**Crystals that contain sodium compared by mean nearest-neighbour distance and density**

This table holds mean nearest-neighbour distance and density for 11 crystals that contain sodium. The values come from PBE+U calculations in VASP. Mean atomic mass comes from the formula, not from the calculations.

```
crystal      structure  mean nearest-neighbour distance (Å)  density (g/cm³)  mean atomic mass (u)
NaMn2InTe4       I-42m                                 2.84              4.3                    95
NaMn2InSe4       I-42m                                 2.64              4.0                    70
Na6ZnS4         P6_3mc                                 2.60              2.3                    30
NaLaO2            R-3m                                 2.50              4.9                    48
NaCuCl2           P3m1                                 2.43              2.7                    39
Na2LiCu3Cl6       P31m                                 2.40              2.7                    38
NaYO2             R-3m                                 2.36              4.2                    36
NaLuO2            R-3m                                 2.33              7.0                    57
NaScO2            R-3m                                 2.22              3.5                    25
NaCrO2            R-3m                                 2.14              4.1                    27
NaLaTi2O6       P4/mmm                                 2.11              4.8                    35
```

Crystals with a larger mean nearest-neighbour distance mostly have a higher mean atomic mass. Compare Na6ZnS4 and NaLuO2: the mean nearest-neighbour distance is 2.60 Å against 2.33 Å, the mean atomic mass 30 u against 57 u, so Na6ZnS4 combines a larger mean nearest-neighbour distance with a mean atomic mass that is lower.

The mean nearest-neighbour distance is largest for NaMn2InTe4 (2.84 Å) and smallest for NaLaTi2O6 (2.11 Å). Series with one element replaced down its group: NaScO2 2.22 Å, NaYO2 2.36 Å, NaLaO2 2.50 Å. Each step raises the mean nearest-neighbour distance.